The table lists the density and mean nearest-neighbour distance of 19 crystals that contain indium, which we calculate with r2SCAN+rVV10 in the unnamed code. The mean atomic mass does not come from the calculations: it follows from the formula.

| crystal | structure | density (g/cm³) | mean nearest-neighbour distance (Å) | mean atomic mass (u) |
|---|---|---|---|---|
| In2O3 | R-3 | 6.9 | 2.11 | 55.5 |
| GaIn3N4 | P3m1 | 6.8 | 2.07 | 58.8 |
| In2CdSnO4 | P-3m1 | 6.5 | 2.08 | 65.6 |
| InCuO2 | R-3m | 6.5 | 1.91 | 52.6 |
| InTlS2 | I4/mcm | 6.3 | 2.70 | 95.8 |
| AlGa2InO6 | R3 | 6.3 | 1.93 | 37.7 |
| In4Se3S | Pm-3m | 6.3 | 2.89 | 91.0 |
| AgInTe2 | I-42d | 5.9 | 2.78 | 119.5 |
| GaInCu2Se4 | I-42m | 5.7 | 2.43 | 78.4 |
| GaInSbAs | Cm | 5.6 | 2.56 | 95.3 |
| In3SbAsP | Imm2 | 5.4 | 2.64 | 95.4 |
| InPbAsI2 | P-6m2 | 5.2 | 2.96 | 130.1 |
| InS | Pnnm | 5.2 | 2.52 | 73.4 |
| In2SeS | R3m | 5.1 | 2.58 | 85.2 |
| Ga2In3P5 | I-4m2 | 4.6 | 2.44 | 63.9 |
| Al3GaInAs5 | R3m | 4.5 | 2.46 | 64.0 |
| LiInSe2 | Pna2_1 | 4.5 | 2.54 | 69.9 |
| Sc4InBAs6 | P3m1 | 4.3 | 2.51 | 62.9 |
| In2B4AsN5 | Cm | 4.0 | 1.62 | 34.8 |

The mean nearest-neighbour distance ranges from 1.62 Å for In2B4AsN5 to 2.96 Å for InPbAsI2. We see mean atomic mass and mean nearest-neighbour distance move together in most rows: a crystal with a higher mean atomic mass usually has a larger mean nearest-neighbour distance. In2CdSnO4 and Sc4InBAs6 go against this tendency: In2CdSnO4 has the higher mean atomic mass (65.6 u against 62.9 u), yet its mean nearest-neighbour distance is smaller, 2.08 Å against 2.51 Å. Likewise, InTlS2 shows the higher mean atomic mass (95.8 u, compared with 91.0 u for In4Se3S), while its mean nearest-neighbour distance is smaller: 2.70 Å against 2.89 Å for In4Se3S.